### Mean nearest-neighbour distance, work function and surface energy calculated for films with (100) faces

The table below gives the mean nearest-neighbour distance, work function and surface energy of 9 films with (100) faces. All values were obtained from PBEsol calculations carried out in GPAW.

```json
[
  {"crystal": "Tl2SnPbTe4(100)", "crystal structure": "C2/m", "film": "22.2 Å", "mean nearest-neighbour distance (Å)": 3.08, "work function (eV)": 4.2, "surface energy (J/m²)": 0.31},
  {"crystal": "Sn2TeSe(100)", "crystal structure": "C2/m", "film": "21.3 Å", "mean nearest-neighbour distance (Å)": 2.94, "work function (eV)": 4.0, "surface energy (J/m²)": 0.37},
  {"crystal": "Al2Ga(100)", "crystal structure": "C2/m", "film": "7.0 Å", "mean nearest-neighbour distance (Å)": 2.82, "work function (eV)": 3.9, "surface energy (J/m²)": 0.71},
  {"crystal": "Al6Ga(100)", "crystal structure": "C2/m", "film": "14.1 Å", "mean nearest-neighbour distance (Å)": 2.79, "work function (eV)": 4.0, "surface energy (J/m²)": 1.04},
  {"crystal": "ZrGe(100)", "crystal structure": "NiAs type", "film": "7.5 Å", "mean nearest-neighbour distance (Å)": 2.67, "work function (eV)": 4.1, "surface energy (J/m²)": 1.61},
  {"crystal": "NiW2(100)", "crystal structure": "I4/mmm", "film": "8.0 Å", "mean nearest-neighbour distance (Å)": 2.55, "work function (eV)": 4.3, "surface energy (J/m²)": 3.04},
  {"crystal": "YRu2Si2(100)", "crystal structure": "I4/mmm", "film": "6.2 Å", "mean nearest-neighbour distance (Å)": 2.49, "work function (eV)": 4.4, "surface energy (J/m²)": 2.43},
  {"crystal": "Co2NiCu(100)", "crystal structure": "I4/mmm", "film": "6.9 Å", "mean nearest-neighbour distance (Å)": 2.38, "work function (eV)": 4.8, "surface energy (J/m²)": 2.51},
  {"crystal": "TiNiSiGe(100)", "crystal structure": "Pmn2_1", "film": "3.8 Å", "mean nearest-neighbour distance (Å)": 2.38, "work function (eV)": 4.5, "surface energy (J/m²)": 1.42}
]
```

Values of the work function range from 3.9 eV for Al2Ga(100) to 4.8 eV for Co2NiCu(100). Broadly speaking, the mean nearest-neighbour distance and the work function move in opposite directions: where the former is larger, the latter is usually smaller.

This tendency is not without exceptions. Tl2SnPbTe4(100) has a larger mean nearest-neighbour distance than Al6Ga(100) (3.08 Å against 2.79 Å), yet its work function is larger (4.2 eV against 4.0 eV). Of the crystals in the table, 3 contain nickel. Their mean work function is 4.5 eV, whereas the remaining crystals average 4.1 eV.